Results for films with (11-20) faces: electron affinity, minimum direct gap, ionisation energy and surface energy

This table lists the electron affinity, minimum direct gap, ionisation energy and surface energy of 10 films with (11-20) faces, as calculated with PBE in VASP 6.6.1.

\begin{tabular}{lrrrrrr}
\hline
crystal & crystal structure & film & electron affinity (eV) & minimum direct gap (eV) & ionisation energy (eV) & surface energy (J/m²) \\
\hline
Li3P(11-20) & P6\_3/mmc & 8.5 Å & 3.014 & 0.9 & 3.939 & 0.69 \\
Li2ZnCdP2(11-20) & R3m & 8.4 Å & 3.115 & 1.1 & 4.212 & 0.53 \\
ScGaN2(11-20) & P3m1 & 8.5 Å & 2.590 & 1.8 & 4.353 & 1.29 \\
ScTlS2(11-20) & P6\_3/mmc & 7.6 Å & 2.897 & 1.8 & 4.743 & 0.45 \\
Ga3SbAsP(11-20) & P3m1 & 8.2 Å & 3.910 & 1.1 & 4.866 & 0.45 \\
BP(11-20) & wurtzite & 11.2 Å & 4.515 & 1.6 & 5.431 & 1.60 \\
Al3InP4(11-20) & P3m1 & 9.9 Å & 3.900 & 1.7 & 5.527 & 0.67 \\
Cd4HgS5(11-20) & R3m & 4.2 Å & 4.033 & 1.9 & 5.899 & 0.24 \\
Al2O3(11-20) & R3m & 9.1 Å & 3.441 & 3.4 & 6.681 & 1.41 \\
Li2ClF(11-20) & P3m1 & 14.2 Å & 1.904 & 5.5 & 7.358 & -0.07 \\
\hline
\end{tabular}

Where the minimum direct gap is larger, the ionisation energy tends to be higher too. Against the tendency, ScGaN2(11-20) has a larger minimum direct gap than BP(11-20) (1.8 eV against 1.6 eV) and still an ionisation energy that is lower, 4.353 eV against 5.431 eV.

Of the crystals in the table, 5 contain phosphorus. Their mean ionisation energy is 4.795 eV, while the remaining ones average 5.807 eV. Ionisation energy ranges from 3.939 eV for Li3P(11-20) to 7.358 eV for Li2ClF(11-20).